# Status of the density of states near the Fermi level and change in volume per atom calculations for point defects in crystals that contain aluminium

The table below lists the density of states near the Fermi level and change in volume per atom I have calculated so far for 7 point defects in crystals that contain aluminium, using PBEsol in VASP 6.6.1.

```
crystal	crystal structure	defect	DOS within 0.4 eV of the Fermi level (states/eV per atom)	change in volume (%)
Al2CuO4	spinel	In-doped, cell of 28 atoms	0.38	2.84
Zn3Al5	P2/m	16.7% Mg	0.35	2.67
MnAl4Ni3	P4/mmm	25% Ge	0.50	1.24
ZnAl2	Immm	Ge-doped, cell of 27 atoms	0.34	0.30
AlIr2Si2	P-3m1	8.33% Cu	0.18	0.27
Ti3VAl2C2	P3m1	12.5% N	0.46	-0.56
Ti2AlC	P6_3/mmc	25% Ge	0.38	-1.16
```

I find the largest change in volume per atom for In-doped Al2CuO4, at 2.84 %, and the smallest change in volume per atom for Ti2AlC with 25% Ge, at −1.16 %. I looked for a trend between change in volume per atom and density of states near the Fermi level but found none that is clear in these data.